# Crystals that contain niobium: elastic constant C44 and longitudinal speed of sound

Below are calculated values of the elastic constant C44 and longitudinal speed of sound for 17 crystals that contain niobium. The method throughout was PBEsol, run in the unnamed code. No calculation was needed for the mean atomic mass, which is fixed by the formula.

```
crystal    structure  C44 (GPa)  longitudinal speed of sound (km/s)  mean atomic mass (u)
Ta2NbW5       I4/mmm     107.62                               4.977                 171.8
Nb4WMo5       P4/mmm      82.57                               5.997                 103.5
NbWC             R3m      32.66                               5.584                  96.3
Nb5Mo3        P4/mmm      56.52                               5.818                  94.0
Nb2Mo          P-3m1      78.69                               5.534                  93.9
NbAs       NiAs type     106.82                               5.558                  83.9
HfNbN2         P-6m2     149.55                               6.880                  74.9
NbMnGaCo       F-43m     114.50                               6.366                  69.1
TaNb4CN4        P3m1     198.88                               7.961                  62.1
Nb5C2N3        P-6m2     159.12                               8.377                  53.1
TaNbV2C4      P4/mmm     176.83                               8.336                  53.0
NbSi2         P6_422     138.58                               8.213                  49.7
TaNbSi2C4       P3m1      43.19                               7.021                  47.3
Ti2NbAl5      P4/mmm     101.61                               7.378                  40.4
Ti7NbC4          R3m      63.58                               6.976                  39.7
KNaNb2O6         R3m      16.29                               6.330                  34.4
Li2NbVO6         R-3     106.63                               8.161                  25.4
```

The longitudinal speed of sound is highest for Nb5C2N3 (8.377 km/s) and lowest for Ta2NbW5 (4.977 km/s). There is a general tendency in the table for a higher longitudinal speed of sound to go with a lower mean atomic mass, although it does not hold for every pair. TaNb4CN4 goes against this: its longitudinal speed of sound is higher than that of KNaNb2O6 (7.961 km/s against 6.330 km/s), yet its mean atomic mass is higher (62.1 u against 34.4 u).